### Mean nearest-neighbour distance, ionisation energy, minimum direct gap and surface energy of films with (001) faces that contain selenium

The mean nearest-neighbour distance, ionisation energy, minimum direct gap and surface energy of 11 films with (001) faces that contain selenium were calculated with PBE, using VASP, and are collected in the table.

<table>
<tr><th>crystal</th><th>crystal structure</th><th>film</th><th>mean nearest-neighbour distance (Å)</th><th>ionisation energy (eV)</th><th>minimum direct gap (eV)</th><th>surface energy (J/m²)</th></tr>
<tr><td>Pb3Se2S(001)</td><td>Immm</td><td>13.0 Å</td><td>2.868</td><td>4.71</td><td>1.0</td><td>0.273</td></tr>
<tr><td>PbSe(001)</td><td>rock salt</td><td>18.6 Å</td><td>2.937</td><td>4.54</td><td>0.9</td><td>0.165</td></tr>
<tr><td>BaAg2SnSe4(001)</td><td>I222</td><td>8.6 Å</td><td>2.663</td><td>5.14</td><td>1.0</td><td>0.191</td></tr>
<tr><td>SnSe(001)</td><td>rock salt</td><td>9.0 Å</td><td>2.925</td><td>4.20</td><td>0.4</td><td>0.213</td></tr>
<tr><td>KNaSe(001)</td><td>Pnma</td><td>8.8 Å</td><td>2.970</td><td>3.33</td><td>1.8</td><td>0.295</td></tr>
<tr><td>Ag2Se(001)</td><td>P2_12_12_1</td><td>7.7 Å</td><td>2.564</td><td>5.05</td><td>0.6</td><td>0.157</td></tr>
<tr><td>CaSe(001)</td><td>rock salt</td><td>11.8 Å</td><td>2.945</td><td>4.82</td><td>2.2</td><td>0.364</td></tr>
<tr><td>Na3PSe4(001)</td><td>P-42_1c</td><td>11.2 Å</td><td>2.520</td><td>5.46</td><td>1.5</td><td>0.227</td></tr>
<tr><td>CdSe2(001)</td><td>Pa-3</td><td>13.5 Å</td><td>2.527</td><td>4.96</td><td>0.9</td><td>0.163</td></tr>
<tr><td>SnSe2(001)</td><td>Fd-3m</td><td>5.5 Å</td><td>2.636</td><td>5.52</td><td>0.8</td><td>0.209</td></tr>
<tr><td>NaBiSe2(001)</td><td>Fd-3m</td><td>15.1 Å</td><td>2.903</td><td>4.87</td><td>1.6</td><td>0.221</td></tr>
</table>

A higher surface energy generally goes with a larger minimum direct gap in this set. SnSe(001) and CdSe2(001) run counter to this trend. The surface energy is 0.213 J/m² for SnSe(001) and 0.163 J/m² for CdSe2(001), whereas the minimum direct gap is 0.4 eV and 0.9 eV, so that the minimum direct gap of SnSe(001) is smaller despite its higher surface energy.